Each row is one of 12 crystals of three elements, with its mean nearest-neighbour distance, density and effective hole mass as calculated with GFN1-xTB in tblite 0.8.0.

```
crystal          mean nearest-neighbour distance (Å)  density (g/cm³)  hole mass (mₑ)
WMoS4 (C2/m)                                    2.42              6.5           0.804
Cu5AgI6 (Pm)                                    2.69              5.4           0.831
Si7PbC8 (P3m1)                                  1.94              4.3           1.556
B4SbP3 (I-42m)                                  2.00              4.1           0.220
B6AsN5 (P31m)                                   1.63              4.1           0.874
Si7SnC8 (R3m)                                   1.94              3.7           1.232
TiSi3C4 (R3m)                                   1.92              3.3           1.185
Si4SnC7 (P-6)                                   1.71              3.3           0.604
TiSi5C6 (P3m1)                                  1.93              3.2           1.309
Si2CN4 (P2_1/m)                                 1.59              3.2           1.971
B2PN (Cmm2)                                     1.57              2.2           0.494
B6P5N (P-62m)                                   1.73              2.1           0.295
```

Knowing the effective hole mass of one of these crystals wouldn't let us guess its density with any confidence. Split the table into the 3 crystals that contain phosphorus and the others, and the mean effective hole mass is 0.336 mₑ for the first group and 1.152 mₑ for the second.